**Point defects in crystals that contain titanium and their calculated maximum shift of a host atom, defect formation energy, outward shift of the neighbours and density of states near the Fermi level**

The table below lists the maximum shift of a host atom, defect formation energy, outward shift of the neighbours and density of states near the Fermi level of 8 point defects in crystals that contain titanium, all calculated with r2SCAN in VASP.

```
crystal    crystal structure                                                            defect  max. shift of a host atom (Å)  defect formation energy (eV)  mean outward shift of neighbours (Å)  DOS within 0.4 eV of the Fermi level (states/eV per atom)
TiC                 P6_3/mmc                                      Ti vacancy, cell of 31 atoms                            0.1                           7.3                                  0.11                                                       0.23
TiNbC2                P4/mmm                                      Ti vacancy, cell of 31 atoms                            0.1                           6.6                                  0.09                                                       0.25
TiTa3C4                 Cmmm                        Ta vacancy (site 1 of 2), cell of 31 atoms                            0.1                           4.6                                  0.06                                                       0.22
TiRh3             Cu3Au type                               Rh-on-Ti antisite, cell of 32 atoms                            0.0                           3.7                                 -0.02                                                       0.83
YTiGe                 P4/nmm                                       Y vacancy, cell of 23 atoms                            0.2                           3.5                                  0.01                                                       0.97
TiIrSi2               Pmc2_1                                      Ir vacancy, cell of 31 atoms                            1.0                           1.8                                 -0.15                                                       0.51
TiAl6W                  C2/m  Ti-on-Al antisite (next to 8 Al, 2 Ti and 2 W), cell of 24 atoms                            0.1                           0.0                                  0.01                                                       0.30
Ti2TaNbC4                R3m                               Ta-on-Nb antisite, cell of 32 atoms                            0.0                          -0.1                                 -0.01                                                       0.28
```

The density of states near the Fermi level is highest for the Y vacancy in YTiGe, at 0.97 states/eV per atom, and lowest for the Ta vacancy in TiTa3C4, at 0.22 states/eV per atom. In general, a higher density of states near the Fermi level goes along with a smaller outward shift of the neighbours in this set. This is not without exceptions. The Y vacancy in YTiGe, whose density of states near the Fermi level of 0.97 states/eV per atom is higher than that of the Ir vacancy in TiIrSi2 (0.51 states/eV per atom), has an outward shift of the neighbours of 0.01 Å, which is larger than the -0.15 Å of the Ir vacancy in TiIrSi2. The 4 crystals that contain carbon have a mean density of states near the Fermi level of 0.24 states/eV per atom, while the remaining ones average 0.65 states/eV per atom.

Only neutral defects are treated, and the energies assume that atoms are exchanged with the pure elements.